For 17 point defects in crystals that contain oxygen, the maximum atomic spin moment and maximum gap near the Fermi level were computed with TPSS. The program used was VASP 6.6.1. The table summarises the results. The geometry of each crystal was fixed in advance by a relaxation with r2SCAN.

```
crystal     crystal structure                               defect  max. spin moment of an atom (μB)  max. gap near the Fermi level (eV)
BeO                  wurtzite                              2.78% P                              0.33                                4.35
BPO4                      I-4           Hg-doped, cell of 48 atoms                              0.19                                4.19
ZrHfGe2O8                 I-4                               25% Ga                              0.10                                4.18
YNbO4                    P2/c           Ca-doped, cell of 24 atoms                              0.07                                3.52
Sc3InO6                    Cm                             16.7% Zn                              0.20                                3.37
TaInO4                   P2/c           Ge-doped, cell of 24 atoms                              0.28                                3.17
YInO3                     R32         In vacancy, cell of 29 atoms                              0.45                                2.30
BaZrO3                 I4/mcm                              16.7% N                              0.55                                1.73
Sc2GaInO6                  R3           Pb-doped, cell of 40 atoms                              0.22                                1.62
ZrTi2Pb3O9                 Pm                              5.56% N                              0.48                                1.50
Ba3Ti2SnO9               Cmm2                              5.56% N                              0.55                                1.48
PbHBrO                   Pnma  Pb-on-Br antisite, cell of 32 atoms                              1.20                                1.39
ZnSnO3                    R32         Zn vacancy, cell of 39 atoms                              0.23                                1.25
MnAgPO4                   P-1           Si-doped, cell of 28 atoms                              4.43                                0.70
Ga2O3                    R-3c                             8.33% As                              0.34                                0.61
K2TaSbO6               P4/mmm                              16.7% N                              0.51                                0.37
TaVO5                    Pmm2                                10% N                              0.61                                0.32
```

When we compare maximum atomic spin moment and maximum gap near the Fermi level, we find that they tend to move in opposite directions: a larger maximum atomic spin moment mostly goes with a smaller maximum gap near the Fermi level. The tendency does not hold for every pair. Compare BaZrO3 with 16.7% N and the Zn vacancy in ZnSnO3: BaZrO3 with 16.7% N has the larger maximum atomic spin moment (0.55 μB against 0.23 μB), while its maximum gap near the Fermi level is larger (1.73 eV against 1.25 eV). Of the crystals in the table, BeO with 2.78% P has the largest maximum gap near the Fermi level, 4.35 eV, and TaVO5 with 10% N has the smallest, 0.32 eV.